Status of the band gaps calculations for crystals of four elements

In this round I calculated band gaps for 11 crystals of four elements using VASP with AM05+U, and I list the values here. Before these calculations, the structures had been relaxed with LDA. The mean atomic mass column is taken from the formulas and not from any of the runs.

| crystal | structure | band gap (eV) | mean atomic mass (u) |
|---|---|---|---|
| TaNbV2O8 | Pm | 0.000 | 42 |
| ZnCdTeSe | R3m | 0.179 | 96 |
| BaEuTi2O6 | I-42m | 0.310 | 48 |
| SrEuTi2O6 | I-42m | 0.320 | 43 |
| EuTi2PbO6 | I-42m | 0.362 | 55 |
| CaEuTi2O6 | I-42m | 0.399 | 38 |
| HfTiPb2O6 | P4/mmm | 2.012 | 74 |
| BaCaTi2O6 | P4/mmm | 2.388 | 37 |
| SrCaTi2O6 | P4/mmm | 2.466 | 32 |
| HfSnPb2O6 | P4/mmm | 2.526 | 81 |
| CaTi2PbO6 | P4/mmm | 2.539 | 44 |

Of the crystals in the table, CaTi2PbO6 has the largest band gap (2.539 eV) and TaNbV2O8 the smallest band gap (0.000 eV). As far as these results go, there is no clear link between mean atomic mass and band gap. For the series CaEuTi2O6 0.399 eV, SrEuTi2O6 0.320 eV, BaEuTi2O6 0.310 eV, in which a single element moves down its group, each step gives a smaller value of band gap.